The table below lists the elastic constant C13 and minimum optical phonon frequency of 11 crystals of four elements. All values were calculated with PET-OMAD-S in UPET.

| crystal | C13 (GPa) | min. optical phonon at Γ (cm⁻¹) |
|---|---|---|
| Ti2TaC2N (P-3m1) | 171.19 | 159 |
| Al4SbAsN2 (P-42m) | 76.16 | 108 |
| Li2NbSbO6 (R-3) | 104.09 | 101 |
| Sc4ZnGa2Ru (R-3m) | 48.50 | 94 |
| Hf4Ta2CN5 (P-3m1) | 148.40 | 55 |
| AlIn2Sb2P (I-4m2) | 39.57 | 49 |
| PtPbTeSe (R3m) | 56.28 | 43 |
| AlIn2SbAs2 (I-4m2) | 41.50 | 41 |
| SrAl2InSb (P3m1) | 31.66 | 34 |
| In4B2Sb3P3 (P3m1) | 39.83 | 24 |
| Cs2ScTlCl6 (P4/mmm) | 3.39 | −139 |

A higher elastic constant C13 mostly goes with a higher minimum optical phonon frequency in this table, but not in every case. An exception to this tendency is formed by Hf4Ta2CN5 and Al4SbAsN2. The elastic constant C13 of Hf4Ta2CN5 is higher (148.40 GPa against 76.16 GPa), yet its minimum optical phonon frequency (55 cm⁻¹) is lower than that of Al4SbAsN2 (108 cm⁻¹). For Ti2TaC2N, the minimum optical phonon frequency is highest in the table, at 159 cm⁻¹. For Cs2ScTlCl6, it is lowest, at −139 cm⁻¹.

When the phonon frequencies are read from this table, any negative value is to be understood as an imaginary frequency. A structure with an imaginary frequency is not stable in this form.